# Results for films with (11-20) faces: ionisation energy, electron affinity and minimum direct gap

For 14 films with (11-20) faces, ionisation energy, electron affinity and minimum direct gap were calculated with LAK using VASP. The results are given below. The crystal structures were relaxed beforehand with PBEsol.

```
crystal            crystal structure                    film  ionisation energy (eV)  electron affinity (eV)  minimum direct gap (eV)
Ga5Sb2As2P(11-20)                R3m                   6.2 Å                    5.08                    4.61                      0.6
Hg2SeS(11-20)                   P3m1                   8.5 Å                    5.82                    4.59                      1.2
Al3Sb2As(11-20)                 P3m1                  10.6 Å                    5.15                    4.17                      1.2
LiInTe2(11-20)                  P3m1                   9.0 Å                    5.78                    4.13                      1.7
HgCdTe2(11-20)                   R3m                   9.2 Å                    5.20                    3.92                      1.3
Ga5As4P(11-20)                   R3m                   7.9 Å                    5.34                    3.87                      2.0
In5SbAs4(11-20)                  R3m                   8.7 Å                    5.07                    3.82                      1.3
Ge2SnS3(11-20)                  P3m1                   5.8 Å                    4.42                    3.79                      0.7
Al2SbP(11-20)                   P3m1                  12.3 Å                    4.96                    3.70                      1.3
Al4C3(11-20)                    R-3m                   8.3 Å                    4.89                    3.62                      1.5
AlGaSbAs(11-20)                 P3m1                   4.2 Å                    5.51                    3.61                      1.9
Mg3P2(11-20)                   P-3m1                   6.2 Å                    4.85                    3.54                      1.3
NaBiS2(11-20)                      –  8 Å, Bi at the surface                    4.98                    2.77                      2.4
MgTe(11-20)                        –  9 Å, Te at the surface                    6.21                    2.76                      3.5
```

On the whole, minimum direct gap decreases as electron affinity increases. Entries with a larger electron affinity mostly show a smaller minimum direct gap. Ga5As4P(11-20) and Mg3P2(11-20) deviate from this tendency. Ga5As4P(11-20) has the larger electron affinity of the two (3.87 eV against 3.54 eV), yet its minimum direct gap is larger than that of Mg3P2(11-20) (2.0 eV against 1.3 eV). Minimum direct gap ranges from 0.6 eV for Ga5Sb2As2P(11-20) to 3.5 eV for MgTe(11-20). Of the crystals in the table, 3 contain tellurium. Their mean minimum direct gap is 2.2 eV, compared with 1.4 eV for the others.